## Table of maximum atomic spin moment and maximum gap near the Fermi level for carbon-doped crystals

The table below lists the maximum atomic spin moment and maximum gap near the Fermi level of 9 carbon-doped crystals, which I calculated with PBEsol in the unnamed code.

| crystal | crystal structure | defect | max. spin moment of an atom (μB) | max. gap near the Fermi level (eV) |
|---|---|---|---|---|
| BN | – | C-doped, sheet, cell of 32 atoms | 0.2 | 3.5 |
| AlN | wurtzite | C-doped, +2.4% biaxial strain in the (0001) plane, cell of 48 atoms | 0.3 | 3.0 |
| Si5GeN8 | Pm | C-doped, cell of 42 atoms | 0.4 | 3.0 |
| MgGeN2 | Pna2_1 | C-doped, cell of 32 atoms | 0.4 | 1.8 |
| Si2Ge3SnN8 | Pm | C-doped, cell of 28 atoms | 0.4 | 1.5 |
| Ca3LiMgB3N6 | R-3m | C-doped, cell of 28 atoms | 0.2 | 1.5 |
| LiGe2N3 | Cmc2_1 | C-doped, cell of 36 atoms | 0.4 | 1.5 |
| TiSi2Ge3N8 | Pm | C-doped, cell of 42 atoms | 0.3 | 1.0 |
| BAs | – | C-doped, sheet, cell of 32 atoms | 0.0 | 0.8 |

The maximum gaps near the Fermi level show no clear dependence on the maximum atomic spin moments in this table. In this set, the maximum gap near the Fermi level is largest for C-doped BN and smallest for C-doped BAs.